Below are calculated values of the mean nearest-neighbour distance and density for 11 crystals of space group P4/mmm, obtained with PET-OMat-S in UPET. The column of mean atomic masses is derived from the formulas, not from the calculations.

```json
[
  {"crystal": "Ba3Ti2SnO9", "mean atomic mass (u)": 51.4, "mean nearest-neighbour distance (Å)": 2.1867, "density (g/cm³)": 6.25},
  {"crystal": "MnNi", "mean atomic mass (u)": 56.8, "mean nearest-neighbour distance (Å)": 2.5223, "density (g/cm³)": 7.64},
  {"crystal": "Sc2InBiN4", "mean atomic mass (u)": 58.7, "mean nearest-neighbour distance (Å)": 2.3716, "density (g/cm³)": 7.27},
  {"crystal": "ZrCu2Pd", "mean atomic mass (u)": 81.2, "mean nearest-neighbour distance (Å)": 2.7334, "density (g/cm³)": 8.73},
  {"crystal": "LiMg6MnO8", "mean atomic mass (u)": 21.0, "mean nearest-neighbour distance (Å)": 2.0491, "density (g/cm³)": 3.63},
  {"crystal": "Mn2TeSe", "mean atomic mass (u)": 79.1, "mean nearest-neighbour distance (Å)": 2.8093, "density (g/cm³)": 5.89},
  {"crystal": "Al3Ni9C", "mean atomic mass (u)": 47.8, "mean nearest-neighbour distance (Å)": 2.2381, "density (g/cm³)": 7.19},
  {"crystal": "ScCd2AsO6", "mean atomic mass (u)": 44.1, "mean nearest-neighbour distance (Å)": 2.0439, "density (g/cm³)": 6.06},
  {"crystal": "Zr3NbN4", "mean atomic mass (u)": 52.8, "mean nearest-neighbour distance (Å)": 2.2444, "density (g/cm³)": 7.39},
  {"crystal": "Cr5Mo3", "mean atomic mass (u)": 68.5, "mean nearest-neighbour distance (Å)": 2.5604, "density (g/cm³)": 8.60},
  {"crystal": "CsLiCuF4", "mean atomic mass (u)": 39.9, "mean nearest-neighbour distance (Å)": 2.1726, "density (g/cm³)": 4.00}
]
```

The density is highest for ZrCu2Pd (8.73 g/cm³) and lowest for LiMg6MnO8 (3.63 g/cm³). As a rule, though not in every case, the crystals with a higher density are also those with a higher mean atomic mass.

Zr3NbN4 and Mn2TeSe run against this tendency. Although the density of Zr3NbN4 is higher, 7.39 g/cm³ as against 5.89 g/cm³, its mean atomic mass (52.8 u) is lower than that of Mn2TeSe (79.1 u). The volume per atom of Mn2TeSe is 22.288 Å³, against 11.878 Å³ for Zr3NbN4. Because density is the mean atomic mass divided by this volume, the extra room makes Mn2TeSe the less dense crystal even though its atoms are heavier. Averaged over the 3 crystals that contain oxygen, the density is 5.31 g/cm³, whereas the remaining crystals average 7.09 g/cm³.

Calculations of this kind leave open whether every crystal here can be made, and some of them exist only on paper.